# A table of shear modulus and volume per atom for crystals of space group R-3

The shear modulus and volume per atom in this table came from SevenNet-0 calculations run in SevenNet 0.13.0, one for each of the 11 crystals of space group R-3.

\begin{tabular}{lrr}
\hline
crystal & shear modulus (GPa) & volume per atom (Å³) \\
\hline
ZrZnO3 & 28.80 & 12.1 \\
CdSnO3 & 39.38 & 13.6 \\
La2ZrPbO6 & 39.68 & 16.8 \\
SnPbB2O6 & 40.33 & 12.5 \\
GePbB2O6 & 49.21 & 11.4 \\
TaNbAg2O6 & 53.47 & 12.6 \\
SiPbB2O6 & 54.72 & 10.7 \\
Nb3RuO8 & 65.17 & 10.9 \\
MgTiO3 & 74.98 & 10.5 \\
La2AlGaO6 & 76.87 & 11.7 \\
ScAlGa2O6 & 77.85 & 10.2 \\
\hline
\end{tabular}

On the whole, shear modulus and volume per atom pulled in opposite directions here. Where the shear modulus was higher, the volume per atom was mostly smaller. Take La2AlGaO6 and SiPbB2O6. La2AlGaO6 had a higher shear modulus (76.87 GPa vs. 54.72 GPa) but a larger volume per atom (11.7 Å³ vs. 10.7 Å³), which went against the trend. CdSnO3 had a shear modulus of 39.38 GPa and La2ZrPbO6 one of 39.68 GPa, nearly equal, yet the volume per atom of CdSnO3 was 13.6 Å³ and that of La2ZrPbO6 was 16.8 Å³. ScAlGa2O6 stood out with the highest shear modulus of the set, 77.85 GPa, and ZrZnO3 with the lowest shear modulus, 28.80 GPa. Going down the group in the series SiPbB2O6 54.72 GPa, GePbB2O6 49.21 GPa, SnPbB2O6 40.33 GPa, the shear modulus fell at every step.